### Crystals of space group P-3m1: volume per atom and Poisson's ratio

This table records the volume per atom and Poisson's ratio calculated for 8 crystals of space group P-3m1. SevenNet was used with SevenNet-0 throughout.

| crystal | volume per atom (Å³) | Poisson's ratio |
|---|---|---|
| KLiNb2Se4 | 20.878 | 0.312 |
| Hf2PC | 15.265 | 0.306 |
| Al2GaF9 | 12.674 | 0.267 |
| HfTaC2 | 12.309 | 0.280 |
| Ti6C5N | 10.095 | 0.266 |
| VMnBi2 | 23.025 | 0.337 |
| ScAlIn2O4 | 13.841 | 0.339 |
| Ba3Ti2TaO9 | 13.571 | 0.270 |

The volume per atom tended to follow the Poisson's ratio. Crystals whose Poisson's ratio was higher generally showed a larger volume per atom. One counterexample was ScAlIn2O4, whose Poisson's ratio of 0.339 was higher than that of KLiNb2Se4, at 0.312. Its volume per atom, 13.841 Å³, was nevertheless smaller than the 20.878 Å³ found for KLiNb2Se4. Of the crystals in the table, ScAlIn2O4 had the highest Poisson's ratio, at 0.339, and Ti6C5N the lowest, at 0.266.